The following table gives the band gap, volume per atom and density for 10 crystals that contain gallium. The values are results of PBE calculations run in the unnamed code.

\begin{tabular}{lrrrr}
\hline
crystal & structure & band gap (eV) & volume per atom (Å³) & density (g/cm³) \\
\hline
GaIn2BSb4 & Pm & 0.0 & 29.84 & 5.5 \\
GaHg2PtPb2 & R-3m & 0.0 & 26.36 & 11.3 \\
Li2Ga4PtRh & R-3m & 0.0 & 14.44 & 8.5 \\
GaAs & Pa-3 & 0.0 & 21.88 & 5.5 \\
Sc2GaInN4 & P3m1 & 1.3 & 14.22 & 4.8 \\
AlGa2In3N6 & C2/m & 0.7 & 11.15 & 7.4 \\
Sc2AlGaInN5 & Cm & 1.7 & 10.99 & 5.6 \\
Ga3InN4 & Cm & 0.9 & 12.78 & 6.2 \\
Lu2Ga8Pd & P4/mmm & 0.0 & 18.57 & 8.2 \\
GaAgO2 & P6\_3/mmc & 0.6 & 12.48 & 7.0 \\
\hline
\end{tabular}

Crystals with a larger volume per atom tend to have a smaller band gap, although the relation is not strict. Against this tendency, Sc2GaInN4 has a larger volume per atom than AlGa2In3N6 (14.22 Å³ and 11.15 Å³) but a larger band gap (1.3 eV and 0.7 eV). Although the volume per atom of AlGa2In3N6 (11.15 Å³) is close to that of Sc2AlGaInN5 (10.99 Å³), the two differ clearly in band gap, with 0.7 eV against 1.7 eV.